# Formation energy, density and elastic constant C12 across crystals of three elements

Table entries give the formation energy, density and elastic constant C12 for 9 crystals of three elements. These values come from PET-MAD-S 1.6+D3(BJ) calculations carried out in UPET. The mean atomic mass requires no calculation of the crystal. It is fixed by the composition.

| crystal | structure | formation energy (eV/atom) | density (g/cm³) | mean atomic mass (u) | C12 (GPa) |
|---|---|---|---|---|---|
| MgZnSe2 | P-6m2 | -1.022 | 4.5 | 61.91 | 66.3 |
| Ge2SeS3 | P3m1 | -0.316 | 4.3 | 53.40 | 55.6 |
| Zn3CdS4 | P3m1 | -0.983 | 4.4 | 54.60 | 55.3 |
| NaBiSe2 | P3m1 | -0.675 | 5.0 | 97.48 | 45.9 |
| Ga5SbAs4 | R3m | -0.380 | 5.4 | 77.01 | 36.0 |
| Al4GaSb5 | R3m | -0.222 | 4.5 | 78.65 | 34.6 |
| BiSbS3 | R3m | -0.411 | 5.7 | 85.38 | 30.8 |
| MoTeSe | R3m | -0.513 | 7.4 | 100.84 | 27.6 |
| ZnPbSe2 | P3m1 | -0.584 | 6.1 | 107.63 | 27.3 |

- The elastic constant C12 ranges from 27.3 GPa for ZnPbSe2 to 66.3 GPa for MgZnSe2.
- A higher elastic constant C12 usually goes together with a lower mean atomic mass in this table.
- The tendency does not hold for NaBiSe2 and Al4GaSb5: NaBiSe2 has the higher elastic constant C12, 45.9 GPa against 34.6 GPa, but a higher mean atomic mass, 97.48 u against 78.65 u.